The following table contains calculated values of the elastic constant C44, elastic constant C11 and formation energy for 9 crystals that contain oxygen. The calculations were performed in MACE 0.3.16 with MACE-MPA-0.

| crystal | C44 (GPa) | C11 (GPa) | formation energy (eV/atom) |
|---|---|---|---|
| Na2TeO3 (P-3) | 7.5 | 73.6 | -1.611 |
| SrTiAl2O6 (P4/mmm) | 89.6 | 326.1 | -2.747 |
| LaScTaNbO8 (I-4) | 14.6 | 202.1 | -3.229 |
| BaNbO3 (cubic perovskite) | 57.7 | 287.0 | -2.914 |
| Sc2Sn2O7 (Fd-3m) | 79.0 | 387.6 | -2.555 |
| AlGaAg2O4 (P-3m1) | 29.2 | 241.5 | -1.727 |
| Hf2CO (R-3m) | 93.0 | 381.4 | -1.884 |
| GdGaO3 (cubic perovskite) | 83.3 | 309.7 | -2.609 |
| SiO2 (I-42d) | 21.2 | 89.4 | -2.983 |

The elastic constant C44 ranges from 7.5 GPa for Na2TeO3 to 93.0 GPa for Hf2CO. In general, crystals with a higher elastic constant C44 also have a higher elastic constant C11, although the relation is not strict. One exception is SrTiAl2O6, compared with Sc2Sn2O7. Although the elastic constant C44 of SrTiAl2O6 is higher (89.6 GPa against 79.0 GPa), its elastic constant C11 (326.1 GPa) is lower than that of Sc2Sn2O7 (387.6 GPa). Calculations of this kind do not establish whether all of these crystals can be made, and some of them exist only on paper.